**Table of density of states near the Fermi level, formation energy, density and volume per atom for crystals of four elements**

We calculated the density of states near the Fermi level, formation energy, density and volume per atom of 10 crystals of four elements. The method was PBE, and the program was VASP 6.6.1. The results are in the table.

| crystal | DOS within 0.2 eV of the Fermi level (states/eV per atom) | formation energy (eV/atom) | density (g/cm³) | volume per atom (Å³) |
|---|---|---|---|---|
| BaAu2SnO4 (P-3m1) | 0.70 | −1.005 | 7.47 | 19.8 |
| Al3CuPtIr (P4mm) | 0.34 | −0.692 | 10.55 | 14.0 |
| Al4CoNiPt2 (Pm) | 0.42 | −0.680 | 9.10 | 14.0 |
| TiNbW2C4 (Pmm2) | 0.68 | −0.157 | 10.61 | 10.9 |
| MnCoNi5Pt (Pmmm) | 1.26 | −0.062 | 10.56 | 11.8 |
| FeNiPdRh (Pmmm) | 0.77 | −0.039 | 10.14 | 13.3 |
| K2Sn2CS (P3m1) | 0.76 | 0.126 | 3.85 | 25.9 |
| CuAuSi4Sn4 (C2) | 0.32 | 0.156 | 6.58 | 21.4 |
| Hf3Al2Pb3C2 (P-4m2) | 0.50 | 0.302 | 9.14 | 22.4 |
| MnCo2RuPb2 (P-3m1) | 0.55 | 0.379 | 11.92 | 16.0 |

The volume per atom ranged from 10.9 Å³ for TiNbW2C4 to 25.9 Å³ for K2Sn2CS. Density and volume per atom tended to move in opposite directions. A higher density usually came with a smaller volume per atom. The tendency failed for MnCo2RuPb2 and FeNiPdRh. MnCo2RuPb2 had a higher density (11.92 g/cm³ against 10.14 g/cm³). But its volume per atom of 16.0 Å³ was larger than the 13.3 Å³ of FeNiPdRh. Why was MnCo2RuPb2 denser than FeNiPdRh despite its larger volume per atom? Its atoms were heavier on average, 114.7 u against 81.0 u. Density is mean atomic mass divided by volume per atom, so the mass settled it. Likewise, Hf3Al2Pb3C2 did not follow the pattern when set against BaAu2SnO4. Its density was higher: 9.14 g/cm³ compared with 7.47 g/cm³. Its volume per atom was nevertheless larger: 22.4 Å³ compared with 19.8 Å³. The mean atomic mass of Hf3Al2Pb3C2 was 123.5 u. For BaAu2SnO4 it was 89.2 u. That difference explained the result. Hf3Al2Pb3C2 had the larger volume per atom but was still the denser of the two, because density is mass per atom over volume per atom. By density, Al4CoNiPt2 and Hf3Al2Pb3C2 were almost twins, with 9.10 g/cm³ and 9.14 g/cm³. By volume per atom they were not, with 14.0 Å³ and 22.4 Å³. The mean volume per atom was 22.4 Å³ for the 3 crystals that contain tin. It was 14.6 Å³ for all other crystals.